### Films with (010) faces: work function and density of states near the Fermi level

The rows hold 8 films with (010) faces. Their work function and density of states near the Fermi level are calculated values, obtained with LDA in VASP. All crystal structures had been relaxed with PBE before these calculations.

| crystal | crystal structure | film | work function (eV) | DOS within 0.2 eV of the Fermi level (states/eV per atom) |
|---|---|---|---|---|
| VPt2(010) | Immm | 3.8 Å | 5.86 | 2.01 |
| CrFeTe2(010) | Imm2 | 11.4 Å | 4.82 | 0.99 |
| Ni2SiGe(010) | Pmc2_1 | 11.5 Å | 4.68 | 0.53 |
| TiSi(010) | Pnma | 3.6 Å | 4.51 | 0.92 |
| CoNiSi2(010) | Pmc2_1 | 11.7 Å | 4.49 | 0.51 |
| MgAl2(010) | Cmmm | 6.3 Å | 4.08 | 0.64 |
| HfPtSi2(010) | Pmc2_1 | 20.4 Å | 3.68 | 0.56 |
| HfTi2CN2(010) | Immm | 8.9 Å | 3.39 | 0.32 |

Where the density of states near the Fermi level is higher, the work function is mostly larger too. MgAl2(010) breaks the tendency. With 0.64 states/eV per atom, its density of states near the Fermi level is higher than the 0.53 states/eV per atom of Ni2SiGe(010). Its work function of 4.08 eV is smaller than the 4.68 eV of Ni2SiGe(010). VPt2(010) has the highest density of states near the Fermi level in the table, 2.01 states/eV per atom. HfTi2CN2(010) has the lowest density of states near the Fermi level, 0.32 states/eV per atom.